**Table of effective electron mass and band gap for crystals that contain titanium**

The table below lists the effective electron mass and band gap of 6 crystals that contain titanium. All values were calculated with vdW-DF-C09 in SIESTA. Before these calculations, the structures were relaxed with a different method, r2SCAN.

\begin{tabular}{lrr}
\hline
crystal & electron mass (mₑ) & band gap (eV) \\
\hline
Ba2SrTi3O9 (P-3m1) & 0.554 & 1.767 \\
Ba2SrTi3O9 (Cmmm) & 0.559 & 1.758 \\
Ba2Ti3PbO9 (P-3m1) & 0.595 & 1.828 \\
BaSrHfTiO6 (Pmmm) & 0.612 & 2.334 \\
Ba2HfTiO6 (P4/mmm) & 0.619 & 2.299 \\
BaCaTi2O6 (Amm2) & 0.660 & 2.051 \\
\hline
\end{tabular}

Crystals with a larger effective electron mass mostly have a larger band gap as well, though this is a tendency and not a strict rule. Compare BaCaTi2O6 with BaSrHfTiO6. Although BaCaTi2O6 has the larger effective electron mass (0.660 mₑ versus 0.612 mₑ), its band gap of 2.051 eV is smaller than the 2.334 eV of BaSrHfTiO6. The effective electron mass is largest for BaCaTi2O6 (0.660 mₑ) and smallest for Ba2SrTi3O9 (P-3m1) (0.554 mₑ). Whether all of these crystals can be made is not something these calculations show, and some of them exist only on paper.